Table: transverse speed of sound and entropy at 298 K of crystals of two elements

This table holds transverse speed of sound and entropy at 298 K of 16 crystals of two elements, each computed with PET-OMAD-S using UPET.

| crystal | structure | transverse speed of sound (km/s) | entropy at 298 K (J/(K·mol of atoms)) |
|---|---|---|---|
| CuS2 | Pa-3 | 2.558 | 29.57 |
| CaCl2 | fluorite | 2.408 | 35.82 |
| NbMo3 | Cmmm | 2.828 | 29.38 |
| Ta3Ga2 | P4/mbm | 2.706 | 33.63 |
| ScP | rock salt | 4.150 | 23.48 |
| CaCd | CsCl type | 2.045 | 44.30 |
| In2Ru | Fddd | 2.136 | 37.89 |
| HfS | WC type | 3.175 | 26.94 |
| PbBr2 | Pnma | 0.946 | 53.26 |
| MgSe | zinc blende | 1.838 | 34.66 |
| OsS2 | Pa-3 | 3.618 | 21.31 |
| SrB6 | Pm-3m | 5.777 | 11.18 |
| Cu2Sb | P4/nmm | 2.008 | 40.12 |
| ZrB2 | P6/mmm | 5.698 | 12.74 |
| WB | I4_1/amd | 3.386 | 21.54 |
| YBi | rock salt | 2.012 | 44.60 |

The transverse speed of sound ranges from 0.946 km/s for PbBr2 to 5.777 km/s for SrB6. Crystals with a higher transverse speed of sound mostly have a lower entropy at 298 K. Not every pair follows this. For CaCd the transverse speed of sound is 2.045 km/s, for MgSe it is 1.838 km/s, yet the entropy at 298 K of CaCd, at 44.30 J/(K·mol of atoms), is higher than the 34.66 J/(K·mol of atoms) of MgSe. Averaged over the 3 crystals that contain boron, the transverse speed of sound is 4.954 km/s, against 2.494 km/s for the remaining ones.